## Density of states near the Fermi level, surface energy, maximum atomic spin moment and work function of films with (010) faces

The table lists density of states near the Fermi level, surface energy, maximum atomic spin moment and work function for 6 films with (010) faces, calculated at the LDA level with Quantum ESPRESSO 7.5.

```json
[
  {"crystal": "Li2CuO2(010)", "crystal structure": "Immm", "film": "7.2 Å", "DOS within 0.2 eV of the Fermi level (states/eV per atom)": 0.21, "surface energy (J/m²)": 0.8, "max. spin moment of an atom (μB)": 0.5, "work function (eV)": 3.5},
  {"crystal": "Mn3SeS2(010)", "crystal structure": "Immm", "film": "7.3 Å", "DOS within 0.2 eV of the Fermi level (states/eV per atom)": 0.89, "surface energy (J/m²)": 0.6, "max. spin moment of an atom (μB)": 3.5, "work function (eV)": 4.2},
  {"crystal": "MnCoSi(010)", "crystal structure": "Pnma", "film": "3.5 Å", "DOS within 0.2 eV of the Fermi level (states/eV per atom)": 0.83, "surface energy (J/m²)": 2.7, "max. spin moment of an atom (μB)": 2.6, "work function (eV)": 4.8},
  {"crystal": "MnNiP(010)", "crystal structure": "Pnma", "film": "3.4 Å", "DOS within 0.2 eV of the Fermi level (states/eV per atom)": 0.89, "surface energy (J/m²)": 2.4, "max. spin moment of an atom (μB)": 2.6, "work function (eV)": 5.0},
  {"crystal": "Fe3CoNiPd(010)", "crystal structure": "Amm2", "film": "7.1 Å", "DOS within 0.2 eV of the Fermi level (states/eV per atom)": 1.08, "surface energy (J/m²)": 2.8, "max. spin moment of an atom (μB)": 2.9, "work function (eV)": 5.0},
  {"crystal": "FeNiB2(010)", "crystal structure": "Amm2", "film": "8.4 Å", "DOS within 0.2 eV of the Fermi level (states/eV per atom)": 0.60, "surface energy (J/m²)": 3.5, "max. spin moment of an atom (μB)": 1.4, "work function (eV)": 5.2}
]
```

A larger maximum atomic spin moment tends to go with a higher density of states near the Fermi level. Compared with Fe3CoNiPd(010), Mn3SeS2(010) has a larger maximum atomic spin moment, 3.5 μB against 2.9 μB, but a lower density of states near the Fermi level, 0.89 states/eV per atom against 1.08 states/eV per atom.

The maximum atomic spin moment ranges from 0.5 μB for Li2CuO2(010) to 3.5 μB for Mn3SeS2(010). A mean maximum atomic spin moment of 2.9 μB holds for the 3 crystals that contain manganese, compared with 1.6 μB for the others.